The table below collects the volume per atom, band gap on the k-point mesh and formation energy for 13 crystals that contain iron, computed with PBE+U in VASP. Zero stands for any gap under 0.1 eV. The mean atomic mass column isn't a calculated result, since it simply follows from the formula.

| crystal | structure | volume per atom (Å³) | gap on the k-point mesh (eV) | mean atomic mass (u) | formation energy (eV/atom) |
|---|---|---|---|---|---|
| ErYFe2O6 | Pmc2_1 | 11.4 | 2.91 | 46 | -2.90 |
| Cd2FeNi3O8 | R-3m | 11.8 | 0.00 | 42 | -1.22 |
| Na3Fe2SbO6 | C2/m | 11.9 | 1.70 | 33 | -1.88 |
| Sm2VFeO6 | P2_1/c | 12.1 | 1.42 | 50 | -3.05 |
| Ca3GaFeO6 | R-3c | 12.1 | 2.62 | 31 | -2.69 |
| NaFePdF6 | P4_2nm | 13.7 | 1.26 | 33 | -2.35 |
| Eu3Fe2C6 | P6_3/m | 13.9 | 0.00 | 58 | 0.02 |
| Ga2FeP3O12 | C2 | 14.0 | 2.86 | 27 | -2.50 |
| K3FeNi2F9 | P6_3/mmc | 14.4 | 3.57 | 31 | -2.71 |
| FePbBiO5 | C2/m | 14.9 | 0.61 | 69 | -1.40 |
| SrLa2FeO5 | I4/mcm | 15.4 | 1.99 | 56 | -3.08 |
| KHf2FeF11 | Cm | 15.7 | 4.64 | 44 | -3.75 |
| K4CdFe3F12 | R-3m | 16.5 | 2.46 | 33 | -2.74 |

Nothing in the table has a formation energy above that of Eu3Fe2C6, 0.02 eV/atom, or below that of KHf2FeF11, -3.75 eV/atom. As a rough rule in this table, a larger band gap on the k-point mesh goes along with a lower formation energy, with some exceptions. Not every pair fits. With 2.86 eV, Ga2FeP3O12 has a larger band gap on the k-point mesh than Sm2VFeO6 (1.42 eV), and still its formation energy of -2.50 eV/atom is higher than that of Sm2VFeO6, -3.05 eV/atom. Look also at K3FeNi2F9 and SrLa2FeO5. With 3.57 eV against 1.99 eV, K3FeNi2F9 has the larger band gap on the k-point mesh, but its formation energy of -2.71 eV/atom is higher than the -3.08 eV/atom of SrLa2FeO5, so this pair breaks the tendency as well. Averaging the formation energy over the 3 crystals that contain potassium gives -3.07 eV/atom. Over the others it gives -2.10 eV/atom.